# Data brief: mean nearest-neighbour distance, surface energy and work function of films that contain germanium

Below are 11 films that contain germanium with their mean nearest-neighbour distance, surface energy and work function. All values were calculated with PBEsol using the unnamed plane-wave code.

| crystal | crystal structure | film | mean nearest-neighbour distance (Å) | surface energy (J/m²) | work function (eV) |
|---|---|---|---|---|---|
| HfGeSe(100) | P4/nmm | 7.4 Å | 2.640 | 1.361 | 4.53 |
| Zr2TaGe2(101) | P4/mbm | 9.9 Å | 2.638 | 2.388 | 3.83 |
| Mg2Ge(311) | antifluorite | 5.8 Å | 2.572 | 1.171 | 4.23 |
| CaNiGe(100) | P4/nmm | 10.3 Å | 2.508 | 1.033 | 3.34 |
| PdPtGe2(010) | Pmn2_1 | 11.4 Å | 2.488 | 1.539 | 4.70 |
| LaNi2Ge2(100) | I4/mmm | 8.3 Å | 2.447 | 1.410 | 3.96 |
| CoNiRuGe6(110) | Imm2 | 6.6 Å | 2.419 | 0.940 | 4.73 |
| TiNiGe(110) | half-Heusler | 9.9 Å | 2.368 | 2.442 | 4.23 |
| NiPtSiGe(100) | Pmn2_1 | 3.6 Å | 2.359 | 1.396 | 4.85 |
| NiPdSiGe(100) | Pmn2_1 | 3.4 Å | 2.243 | 1.482 | 4.74 |
| Si3GeC(010) | Cm | 5.3 Å | 2.026 | 1.366 | 4.79 |

Of all the entries, HfGeSe(100) has the largest mean nearest-neighbour distance, at 2.640 Å. The smallest mean nearest-neighbour distance, 2.026 Å, is found for Si3GeC(010). Where the mean nearest-neighbour distance is larger, the work function is mostly smaller. HfGeSe(100) and CaNiGe(100) run against this: HfGeSe(100) has the larger mean nearest-neighbour distance (2.640 Å against 2.508 Å), yet its work function is larger, 4.53 eV against 3.34 eV.